## Computed minimum direct gaps of selected crystals of three elements

The table lists the minimum direct gaps of 14 crystals of three elements, calculated with PBE in GPAW 26.7.0 with local orbitals. The calculations used crystal structures that had been relaxed beforehand with r2SCAN. The column for mean atomic mass follows from the formula of each crystal and does not depend on the calculations.

| crystal | mean atomic mass (u) | minimum direct gap (eV) |
|---|---|---|
| SnPb3Te4 (P4/mmm) | 156 | 0.5 |
| Pb3Te2S (I4/mmm) | 151 | 0.4 |
| RbMnBi (P4/nmm) | 116 | 0.4 |
| Na2HgI4 (I-4) | 108 | 2.3 |
| CdHgS2 (Pmn2_1) | 94 | 0.3 |
| CuSbSe2 (Pnma) | 86 | 0.5 |
| Ba2PCl (R-3m) | 85 | 1.2 |
| AlGa5As6 (Cm) | 69 | 0.7 |
| CaCd2P2 (P-3m1) | 65 | 0.9 |
| GaB2As3 (Imm2) | 53 | 0.9 |
| KNbO3 (R3m) | 36 | 3.0 |
| NaIO4 (I4_1/a) | 36 | 2.3 |
| Si2SnO6 (C222) | 30 | 3.4 |
| Si2CO6 (C222) | 18 | 6.4 |

Crystals with a larger minimum direct gap mostly have a lower mean atomic mass. Compared with AlGa5As6, Na2HgI4 has a larger minimum direct gap (2.3 eV against 0.7 eV) but a higher mean atomic mass (108 u against 69 u), which runs against the trend. The 4 crystals that contain oxygen have a mean minimum direct gap of 3.8 eV, while the others have one of 0.8 eV. Among these crystals, the minimum direct gap is largest for Si2CO6 (6.4 eV) and smallest for CdHgS2 (0.3 eV).